Here we report calculated Poisson's ratio, Debye temperature and bulk modulus for 9 crystals of two elements. All values come from MACE-MPA-0 calculations run in MACE 0.3.16.

\begin{tabular}{lrrr}
\hline
crystal & Poisson's ratio & elastic Debye temperature (K) & bulk modulus (GPa) \\
\hline
Cu7Mo6 (R-3m) & 0.3577 & 402 & 251.08 \\
Pd3Ir (Cu3Au type) & 0.3284 & 319 & 202.85 \\
NiPd (P4/nmm) & 0.3280 & 366 & 179.66 \\
RuGe2 (Cmce) & 0.3804 & 274 & 136.58 \\
Zn3N2 (I4/mmm) & 0.3874 & 336 & 133.55 \\
Zn2Al5 (C2/m) & 0.3824 & 294 & 74.67 \\
LuHg (CsCl type) & 0.3154 & 176 & 71.01 \\
LuTl3 (Cu3Au type) & 0.3522 & 131 & 51.22 \\
CaS2 (Immm) & 0.3391 & 303 & 45.84 \\
\hline
\end{tabular}

At the top end of the bulk modulus values sits Cu7Mo6 with 251.08 GPa. At the bottom end is CaS2 with 45.84 GPa. Broadly, where the bulk modulus is higher, the Debye temperature is higher too. Compare RuGe2 and CaS2. RuGe2 has the higher bulk modulus, 136.58 GPa against 45.84 GPa, yet the Debye temperature of RuGe2, at 274 K, is lower than the 303 K of CaS2.